**Table of density and volume per atom for crystals of space group P4/mmm**

This page collects 10 crystals of space group P4/mmm together with their density and volume per atom, which we calculated with PBE using VASP. The mean atomic mass in the table was not calculated but simply worked out from each formula.

| crystal | density (g/cm³) | volume per atom (Å³) | mean atomic mass (u) |
|---|---|---|---|
| CuP | 5.81 | 13.51 | 47.3 |
| CrMoGe4 | 8.22 | 14.76 | 73.1 |
| PtGe | 13.71 | 16.21 | 133.9 |
| WTeS5 | 6.36 | 17.60 | 67.4 |
| KTiNi4 | 4.99 | 17.85 | 53.6 |
| Zr3W4Se | 12.14 | 18.60 | 136.0 |
| Sc2Al3As3 | 4.26 | 19.27 | 49.5 |
| Y2Si2F | 4.10 | 20.50 | 50.6 |
| Zr3C2 | 4.77 | 20.74 | 59.5 |
| In3Se | 3.74 | 46.96 | 105.9 |

PtGe shows the highest density in this set, 13.71 g/cm³, and In3Se the lowest, 3.74 g/cm³. The volume per atom and the density broadly move in opposite directions here, with a larger volume per atom typically paired with a lower density. Zr3W4Se and CuP break the pattern: Zr3W4Se has the larger volume per atom of the two (18.60 Å³ versus 13.51 Å³), and still its density (12.14 g/cm³) is higher than that of CuP (5.81 g/cm³). The comparison between Zr3W4Se and CuP shows that volume per atom does not settle density alone. The atoms of Zr3W4Se occupy more space, but with a mean atomic mass of 136.0 u against 47.3 u, they are heavy enough to make Zr3W4Se the denser crystal, as density is mean atomic mass over volume per atom.